## Maximum atomic spin moments across a set of crystals that contain selenium

We calculated the maximum atomic spin moments of 9 crystals that contain selenium with vdW-DF-C09, running the calculations in SIESTA 5.4.2. The table gathers the results. The structures used here were relaxed beforehand with PBEsol, another method. Unlike the other values, the mean atomic mass is simply worked out from the formula of each crystal.

```
crystal      structure  mean atomic mass (u)  max. spin moment of an atom (μB)
TiTaNbVSe8         P-1                 83.70                               1.6
TiNb2VSe8         C2/m                 76.37                               1.5
CrWSe6          P4/nmm                 88.71                               1.2
KFeSe2            C2/c                 63.22                               2.7
Li4Fe3CoSe8       R-3m                 55.37                               1.0
V2MnCuSe7           C2                 70.29                               3.3
Cr2CoSe4          C2/m                 68.40                               3.1
KCoSe2            C2/c                 63.99                               0.7
TiTa2VSe8         C2/m                 91.04                               1.7
```

For mean atomic mass and maximum atomic spin moment, this table shows no clear relation. Start by finding the ends of the range. V2MnCuSe7 has the largest maximum atomic spin moment in the table, 3.3 μB, and KCoSe2 has the smallest maximum atomic spin moment, 0.7 μB.